# Comparison of films that contain bismuth by calculated mean nearest-neighbour distance and work function

Listed below are the mean nearest-neighbour distance and work function of 6 films that contain bismuth, as calculated with vdW-DF-cx in SIESTA.

```
crystal       crystal structure                     film  mean nearest-neighbour distance (Å)  work function (eV)
SrBi3(111)           Cu3Au type                   14.4 Å                                3.471                3.55
YBi(110)              rock salt                   11.0 Å                                3.084                3.64
LuBi(001)             rock salt                    9.2 Å                                3.021                3.67
Ga2BiSb(100)                  –  11 Å, Bi at the surface                                2.894                3.80
VAlBi(0001)              P3_112                    7.2 Å                                2.723                3.94
GaBi(110)           zinc blende                    6.7 Å                                2.779                4.08
```

The work function is largest for GaBi(110) (4.08 eV) and smallest for SrBi3(111) (3.55 eV). An inverse relation between work function and mean nearest-neighbour distance is seen: the crystals with a larger work function mostly show a smaller mean nearest-neighbour distance. The tendency does not hold for GaBi(110) and VAlBi(0001). With a work function of 4.08 eV, GaBi(110) exceeds VAlBi(0001) (3.94 eV), but its mean nearest-neighbour distance, 2.779 Å, is larger than that of VAlBi(0001), 2.723 Å.